**Results for crystals that contain cobalt: mean nearest-neighbour distance and density**

This table holds calculated mean nearest-neighbour distance and density for 8 crystals that contain cobalt. The calculations were done in LAMMPS 22 Jul 2025 at the EAM level. Mind that the mean atomic mass is not calculated here. It is fixed by the chemical formula.

```
crystal    structure  mean nearest-neighbour distance (Å)  mean atomic mass (u)  density (g/cm³)
Fe5Co2Ni3     P4/mmm                                2.514                    57             8.38
Fe2Co2Ni        Imm2                                2.502                    58             8.49
FeCo2Ni        P-6m2                                2.505                    58             8.65
Co2NiAg         P4mm                                2.526                    71             9.19
CoAg       CsCl type                                2.642                    83             9.75
CoAg4           I4/m                                2.795                    98            10.23
FeCo2Pt3      P4/mmm                                2.613                   126            16.34
Co2NiPt5      I4/mmm                                2.658                   144            17.87
```

The mean nearest-neighbour distance ranges from 2.502 Å for Fe2Co2Ni to 2.795 Å for CoAg4. If one sorts the crystals by density, the mean nearest-neighbour distance mostly increases along with it: a higher density tends to come with a larger mean nearest-neighbour distance. The tendency does not hold for Fe2Co2Ni and Fe5Co2Ni3. With 8.49 g/cm³ against 8.38 g/cm³, Fe2Co2Ni has the higher density, but with 2.502 Å against 2.514 Å, its mean nearest-neighbour distance is smaller.